### Comparing density and mean nearest-neighbour distance across crystals of space group P3m1

For this part of the report we calculated the density and mean nearest-neighbour distance of 10 crystals of space group P3m1 using PBEsol in the unnamed code, and the results are collected in the table. The mean atomic mass column is simply worked out from each formula.

| crystal | mean atomic mass (u) | density (g/cm³) | mean nearest-neighbour distance (Å) |
|---|---|---|---|
| MgZn3O4 | 36 | 5.001 | 1.9702 |
| AlGa7N8 | 39 | 5.781 | 1.9279 |
| GaBAsN | 42 | 5.552 | 1.7984 |
| Zn3CdO4 | 47 | 6.069 | 1.9832 |
| GaB2As3 | 53 | 5.352 | 2.1217 |
| NbMoCN | 54 | 8.535 | 2.1788 |
| GaCuSe2 | 73 | 5.565 | 2.3703 |
| MgZnTe2 | 86 | 4.683 | 2.6702 |
| WMoGe | 117 | 12.663 | 2.6780 |
| LaZnAuBi2 | 164 | 9.443 | 2.8270 |

Looking at the mean nearest-neighbour distance, the two ends are LaZnAuBi2 (2.8270 Å) and GaBAsN (1.7984 Å). When we compare the mean atomic mass with the mean nearest-neighbour distance, we see that a higher mean atomic mass usually comes with a larger mean nearest-neighbour distance. GaBAsN and MgZn3O4 depart from this pattern. The mean atomic mass is higher for GaBAsN (42 u) than for MgZn3O4 (36 u), yet the mean nearest-neighbour distance of GaBAsN, at 1.7984 Å, is smaller than the 1.9702 Å found for MgZn3O4.

It is worth remembering that some of these crystals exist only on paper, and calculations of this kind do not show which ones can be made.